Calculated elastic constant C12, elastic constant C11, formation energy and elastic constant C13 of crystals that contain gallium

This table holds calculated values of the elastic constant C12, elastic constant C11, formation energy and elastic constant C13 for 13 crystals that contain gallium, obtained with PET-OMAD-S in UPET.

| crystal | structure | C12 (GPa) | C11 (GPa) | formation energy (eV/atom) | C13 (GPa) |
|---|---|---|---|---|---|
| Ga4GeSn3 | I-42m | 51.46 | 84.5 | 0.0517 | 38.72 |
| GaIn3Bi2As2 | R3m | 31.96 | 68.9 | -0.0448 | 27.21 |
| GaIn5Sb6 | P3m1 | 31.00 | 67.2 | -0.0690 | 24.06 |
| Ga2In4As3P3 | P3m1 | 41.56 | 106.0 | -0.2235 | 34.67 |
| GaMoAs | I4mm | 113.42 | 302.6 | -0.2526 | 70.14 |
| GaInN2 | P-4m2 | 61.03 | 268.1 | -0.2626 | 123.85 |
| RbGaSbH | P3m1 | 19.99 | 64.9 | -0.3276 | 14.52 |
| Ga4InN5 | R3m | 104.59 | 295.6 | -0.4407 | 85.46 |
| GaInS3 | P6_3/mmc | 79.15 | 104.5 | -0.5180 | 47.37 |
| Al2GaPN2 | P3m1 | 89.22 | 212.6 | -0.6398 | 71.92 |
| Al2Ga3BN6 | P3m1 | 199.72 | 287.9 | -0.8380 | 101.48 |
| ScAl2Ga3N6 | P3m1 | 121.66 | 309.6 | -1.0557 | 99.77 |
| YAl3Ga2N6 | P3m1 | 109.03 | 285.7 | -1.1030 | 97.90 |

The formation energy ranges from -1.1030 eV/atom for YAl3Ga2N6 to 0.0517 eV/atom for Ga4GeSn3. The table shows a general tendency for the elastic constant C12 to decrease as the formation energy increases, although not in every case.

Compared with RbGaSbH, Ga4GeSn3 has a higher formation energy, 0.0517 eV/atom against -0.3276 eV/atom, but an elastic constant C12 that is higher, 51.46 GPa against 19.99 GPa. GaMoAs and GaInS3 form a further exception: GaMoAs has the higher formation energy (-0.2526 eV/atom against -0.5180 eV/atom), yet its elastic constant C12 of 113.42 GPa is higher than the 79.15 GPa of GaInS3. For the crystals that contain aluminium, 4 in number, the mean formation energy is -0.9091 eV/atom, while the remaining crystals average -0.2319 eV/atom.